The maximum atomic spin moment and gap between filled and empty levels of 15 point defects in crystals that contain aluminium in this table come from PW91 calculations in SIESTA. The crystal structures were relaxed beforehand with PBE.

| crystal | crystal structure | defect | max. spin moment of an atom (μB) | gap between filled and empty levels (eV) |
|---|---|---|---|---|
| NbAlO4 | C2/m | N-doped, cell of 48 atoms | 0.6 | 0.80 |
| Mg2Al3GaO8 | C2/m | Na-doped, cell of 28 atoms | 0.2 | 0.00 |
| AlIn5N6 | P3m1 | In vacancy (site 1 of 5), cell of 35 atoms | 0.8 | 0.00 |
| Li2AlGaO4 | C222_1 | Sn-doped, cell of 32 atoms | 0.3 | 0.00 |
| Al2GaInO6 | R3 | In vacancy, cell of 39 atoms | 0.6 | 0.00 |
| GaAlN2 | P3m1 | Ga vacancy, cell of 35 atoms | 0.6 | 0.24 |
| ScAlGaN3 | P3m1 | N interstitial, cell of 37 atoms | 0.6 | 0.58 |
| Be2Al3GaO8 | Pm | Al vacancy (site 1 of 3), cell of 41 atoms | 1.0 | 0.00 |
| ScAlN2 | P3m1 | Cu interstitial, cell of 37 atoms | 0.2 | 0.11 |
| LaYAl2O6 | R32 | Al vacancy, cell of 39 atoms | 0.4 | 0.07 |
| AlGa2N3 | P3m1 | Al vacancy, cell of 23 atoms | 0.7 | 0.35 |
| ScAlCl6 | R-3 | Ti-doped, cell of 32 atoms | 0.9 | 0.00 |
| Al5GaN6 | Cm | Al interstitial, cell of 37 atoms | 0.3 | 0.41 |
| AlGa3O6 | R3 | Pb-doped, cell of 40 atoms | 0.2 | 0.00 |
| BaTiAl2O6 | R-3 | Ge-doped, cell of 40 atoms | 0.3 | 0.10 |

Sorting by the gap between filled and empty levels leaves the maximum atomic spin moment without a clear pattern.